### Point defects in crystals that contain palladium, calculated defect formation energy and density of states near the Fermi level

For 8 point defects in crystals that contain palladium, defect formation energy and density of states near the Fermi level were calculated with LDA using Quantum ESPRESSO 7.5. The results are tabulated below.

```
crystal,crystal structure,defect,defect formation energy (eV),DOS within 0.4 eV of the Fermi level (states/eV per atom)
PdPtSi2,Pmn2_1,"Si-on-Pt antisite, +1.6% biaxial strain in the (001) plane, cell of 32 atoms",3.07,0.290
PdAs2,Pa-3,"As vacancy, cell of 23 atoms",1.72,0.293
Cu7Pd,Pmmm,"Cu vacancy (site 1 of 4), cell of 31 atoms",1.35,0.320
Co3PdSi8,Cmmm,"Si vacancy (next to 4 Co and 6 Si), cell of 23 atoms",2.75,0.375
TiPd2PtSi4,Pm,"Si-on-Pt antisite, cell of 32 atoms",2.46,0.418
PdTeSe,P3m1,"Te vacancy, cell of 26 atoms",1.96,0.481
TiMnPd2Sb2,R3m,"Sb vacancy (site 2 of 2), cell of 23 atoms",3.83,0.496
SrPd5,P6/mmm,"O interstitial, cell of 37 atoms",-0.96,0.831
```

In this set, the defect formation energy does not follow the density of states near the Fermi level in any clear way. The density of states near the Fermi level is highest for the O interstitial in SrPd5, at 0.831 states/eV per atom, and lowest for the Si-on-Pt antisite in PdPtSi2, at 0.290 states/eV per atom.

Defect energies are for neutral defects, with atoms exchanged with the pure elements.